Calculated distance to the site's neighbours, change in volume per atom and density of states near the Fermi level for point defects in crystals that contain carbon

The following table gives calculated distance to the site's neighbours, change in volume per atom and density of states near the Fermi level for 11 point defects in crystals that contain carbon. The calculations used r2SCAN and were carried out with the unnamed code.

```
crystal,crystal structure,defect,mean distance to neighbours (Å),change in volume (%),DOS within 0.4 eV of the Fermi level (states/eV per atom)
Si3C,Imm2,3.33% B,1.716,-2.4,0.090
B13C2,R-3m,1.92% N,1.783,-0.8,0.140
Nb2AlMo2C3,P6_3/mmc,25% W,2.086,0.0,0.443
Ti7TaC4,R3m,"W-doped, cell of 48 atoms",2.089,-0.7,0.560
Ti2SnC,P6_3/mmc,"25% B, +1.6% biaxial strain in the (0001) plane",2.186,0.7,0.428
TiC,rock salt,"Nb-doped, cell of 54 atoms",2.187,0.5,0.145
Ti3CN2,P-3m1,25% B,2.221,3.1,0.332
Ta2NbC3,P-3m1,"Sn-doped, cell of 24 atoms",2.270,1.4,0.321
Zr3HfC4,Cmmm,"Ti-doped, −2.4% biaxial strain in the (110) plane, cell of 32 atoms",2.270,-0.5,0.132
Si4Ge4PbC,Imm2,5% Sb,2.562,2.0,0.158
Si2Ge9C,P3m1,"Bi-doped, cell of 36 atoms",2.693,2.7,0.126
```

In this table, the change in volume per atom and the density of states near the Fermi level show no clear relation. Separating the 3 crystals that contain silicon from the others gives mean values of the density of states near the Fermi level of 0.125 states/eV per atom and 0.313 states/eV per atom, respectively.